The table covers 13 crystals of the WC type. Each row gives the Fermi velocity, density of states near the Fermi level, lattice parameter c and mean nearest-neighbour distance as calculated with MS2 in GPAW.

```
crystal	mean Fermi velocity (×10⁵ m/s)	DOS within 0.2 eV of the Fermi level (states/eV per atom)	c (Å)	mean nearest-neighbour distance (Å)
BN	9.12	0.198	2.21	1.7993
TiN	2.95	0.530	2.70	2.1472
BP	14.93	0.283	2.60	2.1705
MoN	6.45	0.539	2.84	2.1738
WN	7.27	0.497	2.89	2.1845
VS	3.50	0.760	3.09	2.3839
MoP	6.24	0.382	3.19	2.4522
WS	5.97	0.856	3.48	2.4828
TaS	6.55	0.603	3.34	2.5078
NbS	5.83	0.626	3.32	2.5193
CuAg	11.05	0.307	4.35	2.6944
TiV	2.55	1.636	4.62	2.7681
AgPd	6.87	0.471	4.64	2.7883
```

There is a tendency for the Fermi velocity to be lower where the density of states near the Fermi level is higher. An exception to this is WS compared with TiN. Its density of states near the Fermi level is higher (0.856 states/eV per atom against 0.530 states/eV per atom), and still its Fermi velocity (5.97 ×10⁵ m/s) is higher than that of TiN (2.95 ×10⁵ m/s). The Fermi velocity rises steadily down the group in VS 3.50 ×10⁵ m/s, NbS 5.83 ×10⁵ m/s, TaS 6.55 ×10⁵ m/s.